**On the density and mean nearest-neighbour distance of crystals that contain silicon**

Calculations with r2SCAN in the unnamed code provide the density and mean nearest-neighbour distance of 15 crystals that contain silicon, which are set out in the table below. It should be kept in mind that the mean atomic mass is determined by the formula and is not an outcome of the calculations.

| crystal | structure | mean atomic mass (u) | density (g/cm³) | mean nearest-neighbour distance (Å) |
|---|---|---|---|---|
| Si4GeC3 | P-4m2 | 28 | 3.701 | 1.965 |
| ZnSi2SnO7 | C2 | 32 | 4.709 | 1.695 |
| HfSiGe2O8 | C2/m | 40 | 6.881 | 1.843 |
| CdCu2SiS4 | Aem2 | 49 | 4.221 | 2.222 |
| Cu2SiSnP4 | I-4 | 50 | 4.275 | 2.293 |
| ZrNbMo2Si8 | Amm2 | 50 | 5.586 | 2.521 |
| Hf3Si3N8 | P-6 | 52 | 6.460 | 1.825 |
| HfSi5Ge6 | C2 | 63 | 4.619 | 2.422 |
| HfTi2WSi4 | Pm | 71 | 7.900 | 2.485 |
| Pd2Si | antifluorite | 80 | 8.710 | 2.462 |
| NbWSiGe | Pmm2 | 94 | 9.860 | 2.570 |
| PdPt3Si4 | Cm | 100 | 11.133 | 2.421 |
| PdPtSi | half-Heusler | 110 | 11.891 | 2.463 |
| ZrIr6Si3Ge3 | P-6m2 | 119 | 12.910 | 2.488 |
| Hf3TaSiGe | C2 | 136 | 12.501 | 2.705 |

There is a general tendency for the mean atomic mass to increase along with the mean nearest-neighbour distance: a larger mean nearest-neighbour distance usually goes together with a higher mean atomic mass. An exception can be seen in ZrNbMo2Si8 compared with PdPt3Si4, since ZrNbMo2Si8 has a larger mean nearest-neighbour distance (2.521 Å as opposed to 2.421 Å) but a lower mean atomic mass (50 u as opposed to 100 u). The largest mean nearest-neighbour distance in the table is found for Hf3TaSiGe, namely 2.705 Å, and the smallest for ZnSi2SnO7, namely 1.695 Å. Although the mean nearest-neighbour distance of ZrNbMo2Si8 (2.521 Å) is almost identical to that of ZrIr6Si3Ge3 (2.488 Å), the two differ markedly in mean atomic mass, with 50 u against 119 u.